This table contains 9 point defects in crystals that contain silicon. Their gap between filled and empty levels and maximum atomic spin moment were not taken from experiment but calculated with mBJ in VASP. The geometries are those obtained from an earlier relaxation with PBEsol.

```
crystal,crystal structure,defect,gap between filled and empty levels (eV),max. spin moment of an atom (μB)
SiGe7,P3m1,"Ge vacancy (site 2 of 7), cell of 31 atoms",0.000,0.000
Si3N4,P31c,"N vacancy (site 4 of 4), cell of 27 atoms",0.000,0.117
ZrHfSi2O8,I-4m2,16.7% Ga,0.000,0.187
ZrSiC2,R3m,"B-doped, +3.6% biaxial strain in the (0001) plane, cell of 28 atoms",0.000,0.318
SiO2,I4_1/amd,"Ag-doped, cell of 30 atoms",1.351,0.390
Si4SnC5,I-4,"Si vacancy, cell of 29 atoms",1.231,0.412
SiC3,R3m,"N-doped, −0.75% biaxial strain in the (0001) plane, cell of 28 atoms",1.224,0.446
SnSiO4,P-42_1m,"Si vacancy, cell of 23 atoms",0.949,0.760
CaMgSi2O6,C2/c,"Cu-doped, cell of 40 atoms",2.586,0.848
```

The largest maximum atomic spin moment in the table is found for Cu-doped CaMgSi2O6 (0.848 μB), the smallest for the Ge vacancy in SiGe7 (0.000 μB). For most crystals in the table, a larger gap between filled and empty levels is accompanied by a larger maximum atomic spin moment. Against this tendency, the maximum atomic spin moment of Ag-doped SiO2 (0.390 μB) is smaller than that of the Si vacancy in SnSiO4 (0.760 μB), even though the gap between filled and empty levels of Ag-doped SiO2 (1.351 eV) is larger than that of the Si vacancy in SnSiO4 (0.949 eV).